Calculated values of the work function and net spin moment per atom are given below for 11 single layers that contain selenium. They were obtained with PBE, using GPAW.

| crystal | work function (eV) | net moment per atom (μB) |
|---|---|---|
| VMoSe4 | 5.4 | 0.132 |
| Zr2VSe2S4 | 5.8 | 0.116 |
| MnSbSe3 | 4.7 | 0.596 |
| VSnSe2S2 | 5.7 | 0.136 |
| NbCrSe4 | 5.2 | 0.419 |
| TaVSe2S2 | 5.1 | 0.225 |
| VPt2Se6 | 5.3 | 0.114 |
| ZrHfMoSe6 | 5.3 | 0.216 |
| Cr3PtSe8 | 5.5 | 0.569 |
| ZrTaMoSe6 | 5.0 | 0.107 |
| TaVMo2Se8 | 5.4 | 0.059 |

When the entries are compared, no systematic connection is found between the net spin moment per atom and the work function.